# A comparison of density of states near the Fermi level and mean nearest-neighbour distance across crystals of space group P4/mmm

This section turns to 9 crystals of space group P4/mmm, whose density of states near the Fermi level and mean nearest-neighbour distance were computed with r2SCAN as implemented in VASP 6.6.1 and are listed in the table that follows. Unlike the other columns, the mean atomic mass is not calculated but simply follows from the formula of each crystal.

```
crystal,mean atomic mass (u),DOS within 0.2 eV of the Fermi level (states/eV per atom),mean nearest-neighbour distance (Å)
Zn4Se3S,66,0.2,2.571
Ca2Ti2O5,28,0.3,2.095
Mg3Cu2P2S,37,0.4,2.514
TlCu4S3,69,0.5,2.443
Hg4TeSe2S,140,0.5,2.740
Ti2PtW,119,0.6,2.720
Ta3Cr5,100,0.6,2.568
HfNbRu2Mo4,107,1.0,2.734
Ti2TaAlW4,130,1.1,2.746
```

The highest density of states near the Fermi level in the table is found for Ti2TaAlW4, namely 1.1 states/eV per atom, and the lowest for Zn4Se3S, namely 0.2 states/eV per atom. On the whole, crystals with a higher mean atomic mass also tend to have a higher density of states near the Fermi level, although the tendency is not without exceptions. Hg4TeSe2S runs against this tendency: its mean atomic mass of 140 u is higher than that of HfNbRu2Mo4 (107 u), yet its density of states near the Fermi level, 0.5 states/eV per atom, is lower than the 1.0 states/eV per atom found for HfNbRu2Mo4. The mean density of states near the Fermi level is 0.4 states/eV per atom among the 4 crystals that contain sulfur and 0.7 states/eV per atom among those that do not.